# Fermi velocity and formation energy of crystals of space group R3m

Each of the 8 crystals of space group R3m in this table has its Fermi velocity and formation energy given, calculated with PBE in VASP.

```
crystal  mean Fermi velocity (×10⁵ m/s)  formation energy (eV/atom)
CaTiPN                             5.03                     −1.1072
CdCuO2                             1.81                     −0.6202
InCuSe2                            2.86                     −0.3936
Li2Pd                              7.76                     −0.2938
Li2Ag                              8.76                     −0.1059
HgPtAs2                            6.08                      0.1078
Sb2AsP                             3.81                      0.1865
MoSiC2                             3.01                      0.2529
```

The formation energy ranges from −1.1072 eV/atom for CaTiPN up to 0.2529 eV/atom for MoSiC2. In this table the formation energy and the Fermi velocity show no clear relation.